This table holds calculated Debye temperature and formation energy for 10 crystals of space group Pm-3m. The method was PBEsol, and the program was Quantum ESPRESSO.

| crystal | elastic Debye temperature (K) | formation energy (eV/atom) |
|---|---|---|
| Ca3ZnO4 | 625.4 | -2.58 |
| Sr4S3O | 353.5 | -2.21 |
| ZrHf3N4 | 540.1 | -1.95 |
| Sr3AsBr3 | 227.9 | -1.94 |
| RbNa3Br4 | 182.5 | -1.66 |
| Ca3PbO | 354.1 | -1.64 |
| TiAl3N4 | 1082.8 | -1.38 |
| Ni3IrSi8 | 463.1 | -0.49 |
| Li4H3I | 397.9 | -0.35 |
| Mg3GaAs | 259.6 | 0.08 |

In these data, formation energy does not follow Debye temperature in any clear way. Debye temperature ranges from 182.5 K for RbNa3Br4 to 1082.8 K for TiAl3N4.